### Calculated band gaps of crystals that contain boron

This table lists the band gaps of 12 crystals that contain boron, calculated with HSE03 in VASP. For the structures, we relied on a prior relaxation with PBEsol. No calculation is needed for the mean atomic mass, since the formula fixes it.

```
crystal     structure  mean atomic mass (u)  band gap (eV)
InBSb2           P3m1                    92          0.000
Ga2BSb3          P3m1                    86          0.000
AlGaBAs3         P3m1                    55          0.787
Al3BAs4         P-43m                    49          1.070
AlBAs2            R3m                    47          0.917
AlB3As4         P-43m                    45          1.320
B2SbN           P-4m2                    39          0.000
VZn2BO6            R3                    29          3.576
GaB2PN2         I-4m2                    25          1.589
BP        zinc blende                    21          1.761
MgTiB2O6          R-3                    19          4.435
B2PN            P-4m2                    17          1.062
```

The mean band gap is 0.000 eV across the 3 crystals that contain antimony, compared with 1.835 eV across the others. In most cases, the crystals with a higher mean atomic mass show a smaller band gap. Compare VZn2BO6 with B2PN. Although the mean atomic mass of VZn2BO6 is higher (29 u against 17 u), its band gap is larger, at 3.576 eV against 1.062 eV.